# Table of substitution energy and change in volume per atom for lanthanum-doped crystals

The table lists the substitution energy and change in volume per atom of 15 lanthanum-doped crystals, calculated with PBEsol in VASP.

<table>
<tr><th>crystal</th><th>crystal structure</th><th>defect</th><th>substitution energy (eV)</th><th>change in volume (%)</th></tr>
<tr><td>SrB6</td><td>Pm-3m</td><td>La-doped, cell of 56 atoms</td><td>−1.03</td><td>−0.517</td></tr>
<tr><td>BaSrZrGeO6</td><td>F-43m</td><td>La-doped, cell of 40 atoms</td><td>0.94</td><td>−0.103</td></tr>
<tr><td>Sr2ZrHfO6</td><td>I4/m</td><td>La-doped, cell of 30 atoms</td><td>0.71</td><td>0.024</td></tr>
<tr><td>CeMo2Si2C</td><td>Cmmm</td><td>La-doped, +1% biaxial strain in the (110) plane, cell of 24 atoms</td><td>0.00</td><td>0.400</td></tr>
<tr><td>YAlO3</td><td>Imma</td><td>La-doped, cell of 40 atoms</td><td>0.20</td><td>0.990</td></tr>
<tr><td>YNi2B2C</td><td>I4/mmm</td><td>La-doped, cell of 30 atoms</td><td>0.72</td><td>1.577</td></tr>
<tr><td>Y2PN</td><td>R-3m</td><td>La-doped, cell of 28 atoms</td><td>0.75</td><td>1.706</td></tr>
<tr><td>YAuO2</td><td>P6_3/mmc</td><td>La-doped, cell of 32 atoms</td><td>0.53</td><td>2.118</td></tr>
<tr><td>YTaO4</td><td>P2/c</td><td>La-doped, cell of 24 atoms</td><td>0.42</td><td>3.094</td></tr>
<tr><td>Mg2ZrO4</td><td>Imma</td><td>La-doped, cell of 28 atoms</td><td>4.11</td><td>3.642</td></tr>
<tr><td>MgZnCd2O4</td><td>P3m1</td><td>La-doped, cell of 32 atoms</td><td>−1.46</td><td>4.305</td></tr>
<tr><td>MgZn2O3</td><td>P3m1</td><td>La-doped, cell of 36 atoms</td><td>0.22</td><td>4.323</td></tr>
<tr><td>ZrO2</td><td>P4_2/nmc</td><td>La-doped, cell of 24 atoms</td><td>2.83</td><td>4.757</td></tr>
<tr><td>TiNiSn</td><td>half-Heusler</td><td>La-doped, cell of 24 atoms</td><td>1.18</td><td>4.803</td></tr>
<tr><td>MgZnO2</td><td>R3m</td><td>La-doped, cell of 32 atoms</td><td>0.36</td><td>4.991</td></tr>
</table>

The extremes of substitution energy are La-doped Mg2ZrO4 with 4.11 eV and La-doped MgZnCd2O4 with −1.46 eV. No consistent trend connects the substitution energy with the change in volume per atom in the table. The 4 crystals that contain zirconium have a mean substitution energy of 2.15 eV. The others average 0.17 eV. All defects are taken as neutral, with energies referred to the pure elements for the atoms exchanged.